**Table of defect formation energy, outward shift of the neighbours, gap between filled and empty levels and maximum shift of a host atom for point defects in crystals that contain oxygen**

This table holds calculated defect formation energy, outward shift of the neighbours, gap between filled and empty levels and maximum shift of a host atom for 9 point defects in crystals that contain oxygen, obtained with PBE in the unnamed plane-wave code.

| crystal | crystal structure | defect | defect formation energy (eV) | mean outward shift of neighbours (Å) | gap between filled and empty levels (eV) | max. shift of a host atom (Å) |
|---|---|---|---|---|---|---|
| LuScTa2O8 | C2 | Ta vacancy (site 2 of 2), cell of 23 atoms | 16.6 | 0.243 | 0.0 | 0.28 |
| GaBO3 | R-3c | B vacancy, cell of 39 atoms | 10.3 | 0.068 | 0.2 | 0.07 |
| ScGaO3 | Cm | Ga vacancy (6-fold site), cell of 29 atoms | 8.2 | 0.361 | 0.0 | 0.68 |
| BiVO4 | Pbcn | Bi-on-V antisite, cell of 48 atoms | 6.9 | 0.270 | 1.9 | 0.34 |
| Be2Al3GaO8 | Pm | O vacancy (site 5 of 8), cell of 41 atoms | 6.2 | 0.045 | 2.0 | 0.24 |
| B3BiO6 | C2 | O vacancy (site 1 of 3), cell of 29 atoms | 5.9 | −0.294 | 2.9 | 0.37 |
| MgZn4CdO6 | Cm | Zn vacancy (site 3 of 4), cell of 35 atoms | 5.4 | 0.255 | 0.0 | 0.40 |
| AlGa3O6 | R3 | O vacancy (site 2 of 2), cell of 39 atoms | 4.9 | −0.062 | 2.3 | 0.49 |
| Ag2O3 | Fdd2 | O vacancy (3-fold site), cell of 29 atoms | 1.1 | 0.084 | 0.0 | 0.76 |

Crystals with a larger outward shift of the neighbours mostly had a smaller gap between filled and empty levels. A counterexample was the Bi-on-V antisite in BiVO4 compared with the O vacancy in Ag2O3. Its outward shift of the neighbours of 0.270 Å exceeded the 0.084 Å of the O vacancy in Ag2O3, but its gap between filled and empty levels of 1.9 eV was larger than the 0.0 eV of the O vacancy in Ag2O3. The defects were neutral, and their energies were for atoms exchanged with the pure elements.